### Phosphorus-doped crystals: distance to the site's neighbours, substitution energy and change in volume per atom

The table below lists distance to the site's neighbours, substitution energy and change in volume per atom for 6 phosphorus-doped crystals. All values were calculated at the MACE-MPA-0 level with MACE 0.3.16.

| crystal | crystal structure | defect | mean distance to neighbours (Å) | substitution energy (eV) | change in volume (%) |
|---|---|---|---|---|---|
| Nb4CN2 | I-4m2 | P-doped, cell of 35 atoms | 2.3773 | 1.78 | 2.14 |
| KLaTi2O6 | Pmm2 | P-doped, cell of 40 atoms | 2.2777 | 7.01 | 4.18 |
| Sn2Pb2SeS3 | R3m | P-doped, cell of 32 atoms | 2.8745 | 1.15 | -0.70 |
| Ta2NbN3 | P-6m2 | P-doped, cell of 24 atoms | 2.3497 | 2.97 | 3.51 |
| ZrNb3C4 | R-3m | P-doped, cell of 32 atoms | 2.4162 | 0.53 | 2.16 |
| BN | wurtzite | P-doped, cell of 48 atoms | 1.7928 | 8.35 | 5.59 |

The substitution energy ranges from 0.53 eV for P-doped ZrNb3C4 to 8.35 eV for P-doped BN. In general, the distance to the site's neighbours is smaller where the substitution energy is higher. The relation is a tendency, not a rule.

The tendency does not hold for P-doped Sn2Pb2SeS3 compared with P-doped ZrNb3C4. With a higher substitution energy (1.15 eV, against 0.53 eV for P-doped ZrNb3C4), P-doped Sn2Pb2SeS3 has a larger distance to the site's neighbours, 2.8745 Å against 2.4162 Å. A mean substitution energy of 1.76 eV is found for the 3 crystals that contain niobium, and one of 5.50 eV for the rest.

The defects carry no charge, and the atoms added or removed are exchanged with the pure elements.